# On the band gaps of crystals of space group R3

Calculations with TPSS in VASP 6.6.1 provide the band gaps of 12 crystals of space group R3, which are set out in the table below. The crystal structures used in these calculations had previously been relaxed with r2SCAN. The column of mean atomic masses stands apart from the rest, as these values follow from the formula rather than from the calculations.

```
crystal    band gap (eV)  mean atomic mass (u)
CuPdSn2            0.000                   102
Pd4Se5S3           0.000                    76
Pd4SeS7            0.000                    61
AlCoBi2O6          1.055                    60
AlFeBi2O6          1.031                    60
CsHgAs3O6          1.690                    59
TiAlBi2O6          0.000                    59
Ni4Si3Ge           0.000                    49
ScAlIn2O6          2.705                    40
Li2ZrWO6           3.312                    38
Li2ZrTeO6          3.359                    33
Li2ZrSeO6          2.474                    28
```

As a rough tendency, rather than a strict rule, the mean atomic mass is lower for those crystals whose band gap is larger. An exception can be seen in AlCoBi2O6 compared with Ni4Si3Ge, since AlCoBi2O6 has a larger band gap (1.055 eV as opposed to 0.000 eV) but a higher mean atomic mass (60 u as opposed to 49 u). The 3 crystals that contain zirconium have a mean band gap of 3.048 eV, while the remaining ones have a mean of 0.720 eV.